## Calculated substitution energy, maximum atomic spin moment, distance to the site's neighbours and change in volume per atom of palladium-doped crystals

For this entry we calculated the substitution energy, maximum atomic spin moment, distance to the site's neighbours and change in volume per atom of 9 palladium-doped crystals, using r2SCAN as implemented in VASP 6.6.1.

| crystal | crystal structure | defect | substitution energy (eV) | max. spin moment of an atom (μB) | mean distance to neighbours (Å) | change in volume (%) |
|---|---|---|---|---|---|---|
| LiTaO3 | R3c | Pd-doped, cell of 40 atoms | 5.63 | 0.78 | 2.340 | 2.331 |
| MnAl2Ni3 | P4/mmm | Pd-doped, cell of 24 atoms | -0.23 | 3.83 | 2.563 | 1.880 |
| ZnO | zinc blende | Pd-doped, cell of 32 atoms | 4.48 | 1.22 | 2.154 | 1.504 |
| Ni3Pt | Cu3Au type | Pd-doped, cell of 32 atoms | 0.28 | 0.88 | 2.619 | 1.260 |
| Ga2CuAgSe4 | I-4 | Pd-doped, cell of 32 atoms | 0.88 | 0.52 | 2.511 | 0.891 |
| Ta2O5 | Cmmm | Pd-doped, cell of 28 atoms | 11.72 | 0.26 | 1.966 | -0.587 |
| CdSe | wurtzite | Pd-doped, cell of 36 atoms | 2.42 | 0.90 | 2.532 | -0.960 |
| LiNbO3 | R3c | Pd-doped, cell of 40 atoms | 10.78 | 0.25 | 1.989 | -1.057 |
| HgS | zinc blende | Pd-doped, cell of 32 atoms | 1.03 | 0.86 | 2.389 | -1.480 |

On the whole, the distance to the site's neighbours goes down as the substitution energy goes up. Expect some exceptions. An exception to watch for is Pd-doped LiTaO3. Its substitution energy of 5.63 eV is above the 4.48 eV of Pd-doped ZnO, and still its distance to the site's neighbours (2.340 Å) is larger than that of Pd-doped ZnO (2.154 Å). Of all the entries, Pd-doped Ni3Pt has the largest distance to the site's neighbours, at 2.619 Å, and Pd-doped Ta2O5 has the smallest, at 1.966 Å.